Here are 13 crystals of space group Pmm2 together with their maximum zone-centre phonon frequency without LO shift, formation energy and volume per atom. These values are calculated, not measured: the method is PET-OMat-S, and the program is UPET 0.3.1.

| crystal | max. phonon at Γ, no LO shift (cm⁻¹) | formation energy (eV/atom) | volume per atom (Å³) |
|---|---|---|---|
| NiAg5Sn2 | 156.0 | 0.0176 | 18.3 |
| Zr3Zn2Ag3 | 199.4 | -0.0013 | 19.1 |
| NiPdPtRu3 | 211.1 | 0.1716 | 13.9 |
| TaAgIrMo | 222.5 | 0.0514 | 16.1 |
| InCu6Sn | 226.5 | 0.2520 | 15.4 |
| Sr2Al2GaGe | 329.2 | -0.4392 | 26.5 |
| Zr3Hf2Ti3Si8 | 372.7 | -0.5088 | 16.9 |
| Al5Ni2IrRu | 393.3 | -0.2711 | 16.0 |
| HfTiV2N4 | 607.7 | -1.3912 | 9.9 |
| HfTaNb2N4 | 646.5 | -1.2627 | 11.0 |
| NbWCN | 663.4 | -0.6092 | 10.9 |
| HfW3C2N2 | 706.1 | -0.2806 | 11.0 |
| AlC2N | 1011.7 | 0.3652 | 8.4 |

Of all the crystals listed, AlC2N has the highest maximum zone-centre phonon frequency without LO shift, 1011.7 cm⁻¹, while NiAg5Sn2 has the lowest, 156.0 cm⁻¹. Now compare volume per atom with maximum zone-centre phonon frequency without LO shift. On the whole, the crystals with a larger volume per atom are the ones whose maximum zone-centre phonon frequency without LO shift is lower. A departure from this is found for Zr3Hf2Ti3Si8 and NiPdPtRu3. Although the volume per atom of Zr3Hf2Ti3Si8 is larger (16.9 Å³ versus 13.9 Å³), its maximum zone-centre phonon frequency without LO shift is higher (372.7 cm⁻¹ versus 211.1 cm⁻¹). The mean maximum zone-centre phonon frequency without LO shift is 727.1 cm⁻¹ for the 5 crystals that contain nitrogen and 263.8 cm⁻¹ for those that do not.

Whether every crystal here can actually be made is not something these calculations show. Some of them are known only on paper.